# Band gaps for a set of crystals of space group Cm that contain sulfur

The 9 crystals of space group Cm that contain sulfur in the table are listed with their band gaps. These were obtained from calculations with PBE in VASP. Unlike the other columns, the mean atomic mass is fixed by the chemical formula.

| crystal | band gap (eV) | mean atomic mass (u) |
|---|---|---|
| Sn2PbS3 | 0.05 | 90 |
| Sn3PbS4 | 0.64 | 86 |
| Cd2S | 0.25 | 86 |
| Sn4SeS3 | 0.62 | 81 |
| Cd4S3 | 0.80 | 78 |
| CdS | 0.91 | 72 |
| Ta2SN4 | 1.90 | 64 |
| Zr2S3 | 0.00 | 56 |
| Be4S | 0.00 | 14 |

The mean atomic mass does not follow the band gap in any evident way in this table. As a rule, PBE underestimates band gaps relative to measurement.